### Change in volume per atom and distance to the site's neighbours for a set of point defects in crystals that contain phosphorus

The data set covers 11 point defects in crystals that contain phosphorus. For each of them the table gives the change in volume per atom and distance to the site's neighbours, calculated with PET-OMAD-S in UPET.

```
crystal     crystal structure                                                                defect  change in volume (%)  mean distance to neighbours (Å)
AlIn5As3P3               P3m1                                            Mg-doped, cell of 36 atoms                  -0.2                             2.53
Y2PN                     R-3m                                            Ba-doped, cell of 28 atoms                   3.5                             2.84
NiMoP                   P-62m                                             S-doped, cell of 27 atoms                  -0.1                             2.19
GaAlP2                   P3m1                                             N-doped, cell of 36 atoms                  -2.9                             2.04
LiFeP                  P4/nmm                                                              12.5% Cu                  -2.4                             2.67
AlInSbP                   R3m                                                                 25% S                   0.9                             2.62
Zn2Ge2As3P                 C2                                            Bi-doped, cell of 32 atoms                   2.6                             2.70
Ba2Ag2BiP               P-6m2                                                                25% Cs                   5.2                             3.92
Al3Ga2InP6                 Pm                                            Ge-doped, cell of 24 atoms                   0.1                             2.37
In3AsP2                 P-3m1                                            Se-doped, cell of 24 atoms                   1.2                             2.84
GaInP2                    R3m  Si-doped, +1.5% biaxial strain in the (0001) plane, cell of 28 atoms                   0.3                             2.49
```

In this table Ba2Ag2BiP with 25% Cs reaches the largest distance to the site's neighbours, 3.92 Å, while N-doped GaAlP2 has the smallest distance to the site's neighbours, 2.04 Å. On the whole, a larger change in volume per atom goes with a larger distance to the site's neighbours in this table. Against this tendency, the distance to the site's neighbours of Ge-doped Al3Ga2InP6 (2.37 Å) is smaller than that of LiFeP with 12.5% Cu (2.67 Å), although Ge-doped Al3Ga2InP6 has a larger change in volume per atom (0.1 % against -2.4 %). The 3 crystals that contain gallium have a mean distance to the site's neighbours of 2.30 Å, the others one of 2.79 Å.